**Results for crystals that contain arsenic, volume per atom and density**

This log entry collects the volume per atom and density of 7 crystals that contain arsenic, calculated at the PET-OMAD-S level in UPET 0.3.1.

| crystal | structure | volume per atom (Å³) | density (g/cm³) |
|---|---|---|---|
| Al3InSb2As2 | P-4m2 | 27.3 | 4.49 |
| Ca2As | I4/mmm | 26.4 | 3.25 |
| Ga4SbAsP2 | I-42m | 22.6 | 4.93 |
| Ga8As7P | Pm | 22.4 | 5.17 |
| Ga4As3P | Pmm2 | 22.0 | 5.04 |
| Ta3As5 | P4/mmm | 16.6 | 11.46 |
| Pt6SbAs | I4mm | 16.1 | 17.67 |

The largest volume per atom in the table belongs to Al3InSb2As2 (27.3 Å³), the smallest volume per atom to Pt6SbAs (16.1 Å³). On the whole, density and volume per atom move in opposite directions. Where the density is higher, the volume per atom is mostly smaller. An exception is Al3InSb2As2 against Ca2As. Its density is higher (4.49 g/cm³ against 3.25 g/cm³), yet its volume per atom is larger (27.3 Å³ against 26.4 Å³). Density of Al3InSb2As2 exceeds that of Ca2As even with a larger volume per atom, because its atoms weigh more on average, 73.64 u compared with 51.69 u.